Here are 6 crystals that contain indium with their effective hole mass and band gap. The values were calculated with RPBE, using Quantum ESPRESSO. Before these calculations, the structures were relaxed with PBEsol, which is a different method from the one used for the values here. The mean atomic mass is not a result of the calculations. It follows directly from the formula.

| crystal | structure | mean atomic mass (u) | hole mass (mₑ) | band gap (eV) |
|---|---|---|---|---|
| MgAlInO4 | R3m | 32.87 | 2.620 | 2.8 |
| ScInO3 | R-3 | 41.55 | 1.895 | 3.5 |
| NbInC2 | P6_3mc | 57.94 | 0.708 | 0.5 |
| In2PBr | Pmn2_1 | 85.13 | 0.421 | 1.0 |
| Al2Ga2InP5 | R3m | 46.31 | 0.332 | 1.4 |
| InP | zinc blende | 72.90 | 0.144 | 0.8 |

On the whole, the effective hole mass goes down as the mean atomic mass goes up: where the mean atomic mass is higher, the effective hole mass is mostly smaller. An example that does not fit is NbInC2, whose mean atomic mass of 57.94 u is higher than the 46.31 u of Al2Ga2InP5, while its effective hole mass, at 0.708 mₑ, is larger than the 0.332 mₑ of Al2Ga2InP5. If you separate out the 3 crystals that contain phosphorus, their mean effective hole mass is 0.299 mₑ, compared with 1.741 mₑ for the rest.